The effective hole mass, mean nearest-neighbour distance and effective electron mass given here for 12 crystals that contain sulfur were obtained by calculation, using rev-vdW-DF2 as implemented in VASP.

\begin{tabular}{lrrrr}
\hline
crystal & structure & hole mass (mₑ) & mean nearest-neighbour distance (Å) & electron mass (mₑ) \\
\hline
In4SeS3 & P1 & 0.31 & 2.5900 & 0.3 \\
WMo3S12 & P4 & 0.91 & 2.1864 & 0.4 \\
PtSn2S6 & C2/m & 0.54 & 2.4821 & 0.4 \\
Sb2S3 & Pnma & 0.91 & 2.5536 & 0.4 \\
Zr3Hf2Se3S7 & P3m1 & 0.31 & 2.5823 & 0.6 \\
Mg2TeS & P-4m2 & 0.59 & 2.5677 & 0.2 \\
In2SeS & Pnma & 0.16 & 2.5810 & 0.1 \\
MoSeS & P-6m2 & 0.85 & 2.4755 & 0.6 \\
GeSeS & Pc & 0.47 & 2.3020 & 0.5 \\
In3Se2S & Cm & 0.14 & 2.6198 & 0.1 \\
Mo2TeSeS2 & P3m1 & 1.07 & 2.4929 & 0.6 \\
Cd2TeS & P-4m2 & 0.13 & 2.6468 & 0.1 \\
\hline
\end{tabular}

Of all crystals in the table, Cd2TeS has the largest mean nearest-neighbour distance (2.6468 Å) and WMo3S12 the smallest (2.1864 Å). There is a tendency, with some exceptions, for the effective hole mass to be smaller in crystals where the mean nearest-neighbour distance is larger. Not every pair follows the trend. Sb2S3, whose mean nearest-neighbour distance is larger than that of GeSeS (2.5536 Å versus 2.3020 Å), has an effective hole mass of 0.91 mₑ, which is larger than the 0.47 mₑ found for GeSeS.